**Worked example: Debye temperature and elastic constant C13 of crystals of space group R3m that contain nickel**

Here 10 crystals of space group R3m that contain nickel are compared by their Debye temperature and elastic constant C13, each value calculated with PET-OMat-S as implemented in UPET.

```
crystal     elastic Debye temperature (K)  C13 (GPa)
AlCoNi2                             475.0       86.7
FeCo3Ni                             442.0       81.1
V2NiPtSi2                           370.0      110.2
Ni2PdPt                             346.2      125.2
Ni4PdPt2                            343.5      131.0
Al2NiAg                             343.4       69.3
Al2NiCu4Ag                          293.1       78.3
NiAgAsCl                            185.2       54.4
NiAgAsBr                            172.7       55.6
NiAgAsI                             166.5       45.7
```

The elastic constant C13 ranges from 45.7 GPa for NiAgAsI up to 131.0 GPa for Ni4PdPt2. As a rule, though not without exceptions, a higher elastic constant C13 goes together with a higher Debye temperature in this table. Ni4PdPt2 runs against this trend. Its elastic constant C13 is higher than that of AlCoNi2 (131.0 GPa against 86.7 GPa), yet its Debye temperature is lower (343.5 K against 475.0 K). Consider the series NiAgAsCl 54.4 GPa, NiAgAsBr 55.6 GPa, NiAgAsI 45.7 GPa. One element moves down its group at each step, yet the elastic constant C13 does not change in one direction throughout.